## Calculated mean nearest-neighbour distance, shear modulus and bulk modulus for crystals that contain molybdenum

Using CP2K 2026.2 and optB88-vdW, I worked out the mean nearest-neighbour distance, shear modulus and bulk modulus of 10 crystals that contain molybdenum. The results are gathered in the table.

| crystal | mean nearest-neighbour distance (Å) | shear modulus (GPa) | bulk modulus (GPa) |
|---|---|---|---|
| NbWMo6 (Pmmm) | 2.75 | 110.50 | 253.40 |
| WMo (CsCl type) | 2.74 | 132.66 | 282.81 |
| NbMoN2 (P-6m2) | 2.21 | 182.29 | 324.34 |
| TaVMo (P3m1) | 2.69 | 63.52 | 208.23 |
| WMoTe4 (P-6m2) | 2.77 | 25.25 | 36.57 |
| NbMo3 (P4/mmm) | 2.77 | 102.57 | 237.02 |
| WMo3Te8 (P-6m2) | 2.77 | 24.33 | 37.05 |
| NbWMo2S8 (P-6m2) | 2.44 | 35.53 | 60.92 |
| MoTeS (P6_3mc) | 2.55 | 32.05 | 50.43 |
| WMoTe2Se2 (P-6m2) | 2.66 | 27.88 | 42.07 |

I see a general tendency for the shear modulus to be higher when the bulk modulus is higher. It is a tendency, not a law. The rule does not hold for WMo3Te8 compared with WMoTe4. Its bulk modulus is higher (37.05 GPa versus 36.57 GPa), but its shear modulus is lower (24.33 GPa versus 25.25 GPa). If I separate the 4 crystals that contain tellurium from the others, their mean shear modulus comes to 27.38 GPa, compared with 104.51 GPa. The shear moduli range from 24.33 GPa for WMo3Te8 up to 182.29 GPa for NbMoN2.